Below you'll find 10 crystals that contain phosphorus with their density and band gap. These are calculated values. The method was TPSS, run in VASP.

| crystal | density (g/cm³) | band gap (eV) |
|---|---|---|
| Al5AsP4 (I-4) | 2.618 | 1.63 |
| Al5SbP4 (I-4) | 2.844 | 1.48 |
| InPS4 (I-4) | 2.928 | 2.55 |
| Al5BiP4 (I-4) | 3.448 | 1.33 |
| GaInP2 (R3m) | 4.370 | 0.71 |
| Y4P2Se3 (P-6m2) | 4.473 | 0.00 |
| NbP (NiAs type) | 6.425 | 0.00 |
| MnNiP (P-62m) | 7.198 | 0.00 |
| FeNiP (P-62m) | 7.540 | 0.00 |
| TaNbP2 (P4/mmm) | 8.641 | 0.00 |

Crystals with a higher density mostly have a smaller band gap. It is a tendency, not a strict rule. InPS4 and Al5AsP4 go against this. InPS4 has the higher density, 2.928 g/cm³ against 2.618 g/cm³. Yet its band gap is larger, 2.55 eV against 1.63 eV. TaNbP2 has the highest density in the table, at 8.641 g/cm³. Al5AsP4 has the lowest, at 2.618 g/cm³.